## Calculated density, band gap and mean nearest-neighbour distance for crystals of space group C2

The following table gives the density, band gap and mean nearest-neighbour distance of 12 crystals of space group C2. The values are results of LDA calculations carried out in CP2K. The mean atomic mass is not a calculated result. It follows directly from the chemical formula.

```
crystal	density (g/cm³)	band gap (eV)	mean atomic mass (u)	mean nearest-neighbour distance (Å)
YScSi2O7	3.896	4.78	27	1.71
Al3BiO6	4.822	3.48	39	1.76
SnC3O8	4.305	3.15	24	1.42
Sc3Ga2InN6	6.156	1.56	39	2.15
Si5Ge7	4.784	0.75	54	2.39
Cd2Ge2AsP3	5.027	0.62	67	2.38
Cd2Sn2AsP3	5.227	0.27	79	2.51
Al2GaAg3Se6	5.401	0.26	77	2.45
TeSe2	6.139	0.17	95	2.57
Ga2In4Sb3As2P	5.662	0.00	95	2.52
Sn4Pb6Te6Se3S	7.829	0.00	138	3.01
SnPbSeS	7.163	0.00	109	2.82
```

- Sorting the table by mean atomic mass shows the band gap decreasing for the most part.
- YScSi2O7 and SnC3O8 do not fit the pattern. With 27 u, YScSi2O7 has a higher mean atomic mass than SnC3O8 with 24 u, yet the band gap of YScSi2O7 (4.78 eV) is larger than that of SnC3O8 (3.15 eV).
- Averaged over the 3 crystals that contain oxygen, the band gap is 3.80 eV, against 0.40 eV for the others.